# Point defects in crystals that contain selenium: calculated change in volume per atom, substitution energy and distance to the site's neighbours

Each of the 16 point defects in crystals that contain selenium in the table was calculated with SevenNet-l3i5 in SevenNet 0.13.0, and the columns give the resulting change in volume per atom, substitution energy and distance to the site's neighbours.

| crystal | crystal structure | defect | change in volume (%) | substitution energy (eV) | mean distance to neighbours (Å) |
|---|---|---|---|---|---|
| CaSe | rock salt | Pb-doped, cell of 32 atoms | 1.06 | 3.080 | 3.0603 |
| Pb4Se3S | P4/mmm | As-doped, cell of 32 atoms | -0.59 | 1.103 | 3.0469 |
| Pb2SeS | R-3m | As-doped, cell of 28 atoms | -0.68 | 1.044 | 3.0269 |
| Li3PSe4 | I-42m | Pb-doped, cell of 32 atoms | 3.89 | 1.713 | 2.9268 |
| Ge4Te3Se | Pm | Br-doped, cell of 32 atoms | 0.70 | 0.058 | 2.8717 |
| Mg4TeSe3 | R3m | Br-doped, −3% biaxial strain in the (0001) plane, cell of 32 atoms | 0.57 | 0.233 | 2.7540 |
| Ga2Se3 | Cc | Hg-doped, cell of 50 atoms | 0.60 | 1.392 | 2.6982 |
| ZrTiSeC | R3m | S-doped, cell of 28 atoms | -1.02 | -0.644 | 2.6841 |
| Zn2GaCuSe4 | I-42m | Hg-doped, cell of 32 atoms | 2.61 | 0.483 | 2.6823 |
| TiSn3SeS7 | Cm | In-doped, cell of 24 atoms | -0.16 | 0.168 | 2.6497 |
| ZnCd3SeS3 | Pm | Ag-doped, cell of 32 atoms | 1.35 | 1.695 | 2.6050 |
| InTlSe2 | I4/mcm | Zn-doped, cell of 32 atoms | -1.02 | 0.406 | 2.5517 |
| PdSe2 | Pa-3 | S-doped, cell of 24 atoms | -0.90 | 0.173 | 2.5217 |
| Hg2SeS | P3m1 | Al-doped, cell of 32 atoms | -1.43 | -1.693 | 2.4209 |
| CuAg2PSe4 | I-4 | As-doped, cell of 40 atoms | 0.86 | 0.184 | 2.4190 |
| Na6ZnSe4 | P6_3mc | S-doped, cell of 44 atoms | -0.68 | -0.054 | 2.4002 |

Crystals with a higher substitution energy mostly have a larger change in volume per atom as well, though not without exception. As-doped Pb2SeS has a higher substitution energy than Br-doped Ge4Te3Se (1.044 eV against 0.058 eV), yet its change in volume per atom is smaller: -0.68 % against 0.70 %. The energies listed are for neutral defects, where atoms are exchanged with the pure elements.